Band gap, electron affinity and ionisation energy of selected films with (10-10) faces

The table lists the band gap, electron affinity and ionisation energy of 9 films with (10-10) faces, calculated with PBE+D3(BJ) in VASP 6.6.1. Structural relaxation had been carried out beforehand with PBE.

```
crystal         crystal structure              film  band gap (eV)  electron affinity (eV)  ionisation energy (eV)
MgZnO2(10-10)                R-3m             4.4 Å           0.87                     3.3                   4.125
ZnO(10-10)               wurtzite            11.4 Å           0.90                     4.9                   5.811
GaP(10-10)               wurtzite            16.8 Å           1.40                     3.8                   5.213
GaN(10-10)               wurtzite            11.2 Å           1.46                     4.2                   5.674
AlAs(10-10)              wurtzite            14.0 Å           1.48                     3.8                   5.314
Si5SnC6(10-10)               P31m            14.3 Å           1.74                     4.1                   5.855
CdS(10-10)               wurtzite             3.6 Å           1.97                     3.8                   5.799
AlN(10-10)               wurtzite            10.8 Å           2.62                     3.0                   5.633
SiC(10-10)               wurtzite  10.7 Å, H-capped           2.76                     2.2                   4.951
```

The extremes of ionisation energy are Si5SnC6(10-10) with 5.855 eV and MgZnO2(10-10) with 4.125 eV. On the whole, the electron affinity is larger where the ionisation energy is higher. Compare AlN(10-10) with GaP(10-10): the ionisation energy is 5.633 eV and 5.213 eV respectively, so AlN(10-10) has the higher ionisation energy, yet its electron affinity is smaller (3.0 eV against 3.8 eV). With almost equal ionisation energies, 5.811 eV for ZnO(10-10) and 5.799 eV for CdS(10-10), the two still differ clearly in electron affinity (4.9 eV, 3.8 eV).